For 13 sheets that contain bromine, the ionisation energy, electron affinity and band gap were computed with HSE06. The program used was VASP 6.6.1. The table summarises the results. These calculations start from crystal structures that had been relaxed with PBE+D3(BJ).

| crystal | form | ionisation energy (eV) | electron affinity (eV) | band gap (eV) |
|---|---|---|---|---|
| MgBr2 | 2 layers | 8.171 | 2.3 | 5.900 |
| GaCuBr4 | 2 layers | 6.291 | 4.7 | 1.628 |
| NbAlBr2N2 | single layer | 6.188 | 4.1 | 2.091 |
| SbBrO | 2 layers | 7.264 | 4.9 | 2.403 |
| MoTe4Br | 2 layers | 5.298 | 3.9 | 1.433 |
| CdBr2 | 3 layers | 8.030 | 3.8 | 4.184 |
| AuBr | 3 layers | 6.035 | 3.4 | 2.611 |
| Mg2BrCl3 | single layer | 8.771 | 1.9 | 6.916 |
| ZrBrN | single layer | 6.949 | 4.3 | 2.640 |
| SbBr3 | 4 layers | 7.064 | 4.1 | 2.931 |
| LiCuBr2 | single layer | 6.715 | 2.6 | 4.133 |
| NbSe2Br2 | single layer | 5.871 | 3.9 | 2.007 |
| Nb3Br8 | 2 layers | 4.610 | 4.3 | 0.317 |

The band gap ranges from 0.317 eV for Nb3Br8 to 6.916 eV for Mg2BrCl3. The table suggests a connection between ionisation energy and band gap. Crystals with a higher ionisation energy usually show a larger band gap as well. Not every crystal fits this picture. For SbBrO the ionisation energy is 7.264 eV, which is higher than the 6.715 eV of LiCuBr2, but for LiCuBr2 the band gap is 4.133 eV, and that of SbBrO, 2.403 eV, is smaller.